## Results for crystals of space group C2/m: transverse speed of sound and Young's modulus

Listed here are the transverse speed of sound and Young's modulus of 14 crystals of space group C2/m. Each value was computed with PET-OMat-S in UPET.

| crystal | transverse speed of sound (km/s) | Young's modulus (GPa) |
|---|---|---|
| TaNbC2 | 3.985 | 426.8 |
| Sc5GaN6 | 5.208 | 310.0 |
| Y2Al4GaInN8 | 4.401 | 273.5 |
| ZrMo3N4 | 3.348 | 252.9 |
| Li3TiAl2O6 | 4.597 | 184.7 |
| NiCu2Pt | 2.325 | 181.4 |
| Ni2Cu3 | 2.750 | 181.2 |
| MnFe3 | 2.764 | 148.5 |
| Hf4CdPt | 1.837 | 123.6 |
| Ta2NiSnO8 | 2.579 | 108.4 |
| Al2NiAg | 2.357 | 94.2 |
| Ag3Mo5 | 1.782 | 91.3 |
| Sn3Se2S | 2.004 | 59.0 |
| Ag4TeSe2S3 | 1.712 | 52.3 |

The Young's modulus and the transverse speed of sound tend to go together. A higher Young's modulus usually comes with a higher transverse speed of sound. This does not hold for TaNbC2 and Li3TiAl2O6. TaNbC2 has the higher Young's modulus of the two, 426.8 GPa against 184.7 GPa. Its transverse speed of sound of 3.985 km/s is lower than the 4.597 km/s of Li3TiAl2O6. NiCu2Pt and MnFe3 break the tendency too. NiCu2Pt has the higher Young's modulus, 181.4 GPa against 148.5 GPa. Yet its transverse speed of sound is lower: 2.325 km/s against 2.764 km/s. The table can be split by whether the crystals contain nitrogen. The 3 that do have a mean transverse speed of sound of 4.319 km/s. The others have a mean of 2.608 km/s. Of these crystals, Sc5GaN6 has the highest transverse speed of sound, at 5.208 km/s. Ag4TeSe2S3 has the lowest transverse speed of sound, at 1.712 km/s. The Young's modulus of Li3TiAl2O6 (184.7 GPa) is close to that of Ni2Cu3 (181.2 GPa). The transverse speed of sound, though, is 4.597 km/s for Li3TiAl2O6 and 2.750 km/s for Ni2Cu3.